# Effective electron mass and minimum direct gap calculated for crystals of four elements

CP2K 2026.2 calculations at the PBE+D3(BJ) level were carried out for 13 crystals of four elements, and the resulting effective electron mass and minimum direct gap are tabulated below. Structural relaxation was carried out in advance with PBEsol.

```
crystal     structure  electron mass (mₑ)  minimum direct gap (eV)
AlIn4AsP4        Imm2               0.069                      0.8
Mg2Cd2HgS5        R3m               0.144                      0.9
Al4InAs3P2        R3m               0.357                      1.2
NaSbTeSe          R3m               0.148                      1.2
NaP2HO6           R32               0.290                      1.9
KLaSn2O6       P4/mmm               0.200                      1.9
ZnSiCS            R3m               0.317                      2.0
Zn2Al3InO8       R-3m               0.303                      3.0
CsTeCN           Pnma               0.901                      3.1
Cs2CdS2O6        R-3m               0.577                      3.5
Cs2CdTe2O6       R-3m               2.053                      3.6
CsSeCN           Pnma               0.846                      3.8
KLaC2O6        Pmn2_1               1.224                      4.1
```

The minimum direct gap is mostly larger where the effective electron mass is larger. Against this trend, the minimum direct gap of Al4InAs3P2 (1.2 eV) is smaller than that of NaP2HO6 (1.9 eV), even though the effective electron mass of Al4InAs3P2 (0.357 mₑ) is larger than that of NaP2HO6 (0.290 mₑ). Of all entries, the effective electron mass is largest for Cs2CdTe2O6 (2.053 mₑ) and smallest for AlIn4AsP4 (0.069 mₑ).